# Crystals of space group P31m: shear modulus, Debye temperature, maximum zone-centre phonon frequency without LO shift and elastic constant C33

For 12 crystals of space group P31m, the shear modulus, Debye temperature, maximum zone-centre phonon frequency without LO shift and elastic constant C33 were calculated with PBEsol. The calculations were run in the unnamed plane-wave code, and the results are collected in the table below.

```
crystal,shear modulus (GPa),elastic Debye temperature (K),"max. phonon at Γ, no LO shift (cm⁻¹)",C33 (GPa)
Mg3Zn2CdSe6,17.63,230,290,87
Sc6AsN5,34.56,411,618,107
Zn6Te3SeS2,26.40,258,301,117
Si3Ge6SnPb2,31.12,263,338,129
GaIn5P6,34.32,309,348,138
AlGa2In3P6,38.46,353,409,157
MgZn2Cd3O6,25.80,294,542,196
ScIn5N6,50.41,379,584,206
In5BN6,69.24,443,802,281
Al6PN5,95.84,810,715,317
Al6AsN5,93.14,741,712,323
Al5GaN6,116.76,838,719,366
```

The maximum zone-centre phonon frequency without LO shift ranges from 290 cm⁻¹ for Mg3Zn2CdSe6 to 802 cm⁻¹ for In5BN6. In general, the Debye temperature rises with the maximum zone-centre phonon frequency without LO shift, though not in every case. In5BN6 and Al6PN5 run against this tendency. In5BN6 has the higher maximum zone-centre phonon frequency without LO shift (802 cm⁻¹ against 715 cm⁻¹), yet its Debye temperature is lower (443 K against 810 K). Among the 6 entries that contain nitrogen, the mean maximum zone-centre phonon frequency without LO shift is 692 cm⁻¹. Among the other entries, it is 371 cm⁻¹. These calculations say nothing about whether every crystal listed can be made. Some of the crystals exist only on paper.